Substitution energy and density of states near the Fermi level of gold-doped crystals that contain silicon

The table contains 6 gold-doped crystals that contain silicon. For each crystal it shows the substitution energy and density of states near the Fermi level, calculated with PBE in SIESTA 5.4.2.

```
crystal     crystal structure                      defect  substitution energy (eV)  DOS within 0.4 eV of the Fermi level (states/eV per atom)
Co2PdPtSi2              P-4m2  Au-doped, cell of 24 atoms                      0.99                                                       0.48
PdPt5Si3                   C2  Au-doped, cell of 36 atoms                      1.32                                                       0.28
Co3Ni2Si10               C2/m  Au-doped, cell of 30 atoms                      2.24                                                       0.22
Ni5Pt3Si8                  Pm  Au-doped, cell of 32 atoms                      1.71                                                       0.32
PdPt3Si4                   Pm  Au-doped, cell of 32 atoms                      1.66                                                       0.28
CoNi2RuSi8             P4/mmm  Au-doped, cell of 24 atoms                      1.73                                                       0.26
```

Crystals with a higher density of states near the Fermi level mostly have a lower substitution energy. This is a tendency, not a strict rule. Compare Au-doped Ni5Pt3Si8 and Au-doped PdPt5Si3. Au-doped Ni5Pt3Si8 has the higher density of states near the Fermi level, 0.32 states/eV per atom against 0.28 states/eV per atom. Its substitution energy, however, is higher: 1.71 eV against 1.32 eV. The energies below describe neutral defects. Any atom added or removed is exchanged with the pure element.